For 9 crystals of three elements I have put together the band gap, density and volume per atom below. None of these numbers are measured. They come from PBE+D3(BJ) calculations run in Quantum ESPRESSO 7.5. The mean atomic mass is not a result of the calculations. It follows directly from the formula.

```
crystal	structure	band gap (eV)	density (g/cm³)	volume per atom (Å³)	mean atomic mass (u)
Au4NF	P-43m	0.00	12.12	18.74	136.81
Bi5SbSe6	P3m1	0.00	7.94	28.59	136.71
GeSnSe4	P2/m	0.00	5.90	23.80	84.54
Cs2HgTe	Heusler	1.80	5.61	43.93	148.50
GeSeS	P3m1	0.00	4.89	20.78	61.22
MgI2O6	P3	3.30	4.85	14.25	41.57
MgHgCl4	P-4m2	2.36	3.75	27.07	61.12
Mg2SeS	P-4m2	2.89	2.76	23.97	39.91
NaHS	Pbcm	3.19	1.92	16.17	18.69
```

Of the crystals in the table, Au4NF has the highest density (12.12 g/cm³) and NaHS the lowest density (1.92 g/cm³). There is a tendency for a higher density to go with a higher mean atomic mass. It is a tendency, not a strict rule. Compare Bi5SbSe6 with Cs2HgTe: the density is 7.94 g/cm³ for Bi5SbSe6 and 5.61 g/cm³ for Cs2HgTe, so Bi5SbSe6 has the higher density. Even so, its mean atomic mass of 136.71 u is lower than the 148.50 u of Cs2HgTe. Although the atoms of Cs2HgTe are heavier than those of Bi5SbSe6, Cs2HgTe is less dense. Each atom takes up more room, 43.93 Å³ against 28.59 Å³, and because density is mean atomic mass divided by volume per atom, that difference outweighs the larger mass.